Crystals with the zinc-blende structure, lattice parameter a and maximum zone-centre phonon frequency without LO shift

The following 10 crystals with the zinc-blende structure are listed with their lattice parameter a and maximum zone-centre phonon frequency without LO shift, as calculated in VASP 6.6.1 with SCAN. Mean atomic masses are taken from the formulas, not from the calculations.

```
crystal   a (Å)  max. phonon at Γ, no LO shift (cm⁻¹)  mean atomic mass (u)
BeO      3.7917                                   719                    13
InN      4.9916                                   487                    64
HfC      4.9941                                   569                    95
SnC      5.0548                                   566                    65
BeSe     5.1541                                   503                    44
HgO      5.2222                                   175                   108
CdS      5.8679                                   220                    72
GeSn     6.1309                                   231                    96
HgSe     6.1528                                   105                   140
InSb     6.5269                                   155                   118
```

Maximum zone-centre phonon frequency without LO shift ranges from 105 cm⁻¹ for HgSe to 719 cm⁻¹ for BeO. In most cases, the larger the lattice parameter a, the lower the maximum zone-centre phonon frequency without LO shift.

Compare SnC and InN: lattice parameter a 5.0548 Å against 4.9916 Å, maximum zone-centre phonon frequency without LO shift 566 cm⁻¹ against 487 cm⁻¹. Here the larger lattice parameter a comes with a maximum zone-centre phonon frequency without LO shift that is higher. Although BeSe and HgO are nearly equal in lattice parameter a, at 5.1541 Å and 5.2222 Å, their maximum zone-centre phonon frequency without LO shift differs clearly, at 503 cm⁻¹ and 175 cm⁻¹.